## Calculated maximum zone-centre phonon frequency without LO shift, formation energy, Young's modulus and lattice parameter c for crystals of the CdI2 type

I ran rev-vdW-DF2 calculations in VASP 6.6.1 for 10 crystals of the CdI2 type, and the table collects the resulting maximum zone-centre phonon frequency without LO shift, formation energy, Young's modulus and lattice parameter c.

```
crystal  max. phonon at Γ, no LO shift (cm⁻¹)  formation energy (eV/atom)  Young's modulus (GPa)  c (Å)
HfTe2                                  178.19                       -0.82                     53   6.68
TiTe2                                  266.18                       -0.72                     57   6.52
FeBr2                                  219.57                       -0.64                     33   6.21
NiBr2                                  200.58                       -0.60                     38   6.03
TiSe2                                  297.24                       -1.15                     67   5.98
TiS2                                   367.09                       -1.48                     74   5.64
NiCl2                                  261.12                       -0.76                     43   5.63
PtTe2                                  163.98                       -0.38                     88   5.24
PtSe2                                  212.65                       -0.38                     92   4.98
PdO2                                   567.25                       -0.52                    115   4.17
```

As a rule of thumb, the Young's modulus and the lattice parameter c pull in opposite directions here: where the Young's modulus is higher, the lattice parameter c tends to be smaller. The rule does not hold for HfTe2 compared with FeBr2. Its Young's modulus is higher (53 GPa versus 33 GPa), but its lattice parameter c is larger (6.68 Å versus 6.21 Å).

The Young's modulus decreases step by step as one element moves down its group: TiS2 74 GPa, TiSe2 67 GPa, TiTe2 57 GPa. The highest Young's modulus in the table belongs to PdO2, at 115 GPa, and the lowest to FeBr2, at 33 GPa.